For 12 crystals that contain lanthanum, we report the Young's modulus, density of states near the Fermi level and maximum zone-centre phonon frequency without LO shift as obtained from calculations with PBEsol, run in the unnamed code. No calculation is needed for the mean atomic mass, which is obtained from the composition given by the formula.

| crystal | structure | mean atomic mass (u) | Young's modulus (GPa) | DOS within 0.2 eV of the Fermi level (states/eV per atom) | max. phonon at Γ, no LO shift (cm⁻¹) |
|---|---|---|---|---|---|
| La5As4P | Immm | 102.5 | 107.22 | 0.12 | 233 |
| LaAlGa | P-6m2 | 78.5 | 123.43 | 0.65 | 329 |
| Ba3LaPb2 | Immm | 160.9 | 31.72 | 1.00 | 95 |
| LaPt2SiGe | Pmm2 | 126.0 | 121.82 | 0.54 | 346 |
| LaPtSb | P-6m2 | 151.9 | 86.80 | 0.45 | 190 |
| La2BiTe | I4_1/amd | 153.6 | 74.20 | 0.51 | 142 |
| LaGaRu | P4/nmm | 103.2 | 59.71 | 0.47 | 235 |
| La2CuAg | P4/mmm | 112.3 | 48.15 | 0.97 | 118 |
| La3ScO | Pm-3m | 95.5 | 85.12 | 0.90 | 320 |
| LaGaAu | P6_3/mmc | 135.2 | 96.66 | 0.72 | 180 |
| La2Al3In | Pmm2 | 78.9 | 112.48 | 0.54 | 313 |
| La2CdCu | P4/mmm | 113.4 | 46.51 | 1.00 | 112 |

In general, the maximum zone-centre phonon frequency without LO shift follows the Young's modulus: where the Young's modulus is higher, the maximum zone-centre phonon frequency without LO shift is usually higher too. An example that runs the other way is La5As4P, whose Young's modulus of 107.22 GPa is higher than the 85.12 GPa of La3ScO, while its maximum zone-centre phonon frequency without LO shift, 233 cm⁻¹, is lower than the 320 cm⁻¹ found for La3ScO. LaPtSb and La3ScO have nearly the same Young's modulus, 86.80 GPa and 85.12 GPa, but clearly different maximum zone-centre phonon frequencies without LO shift, 190 cm⁻¹ and 320 cm⁻¹.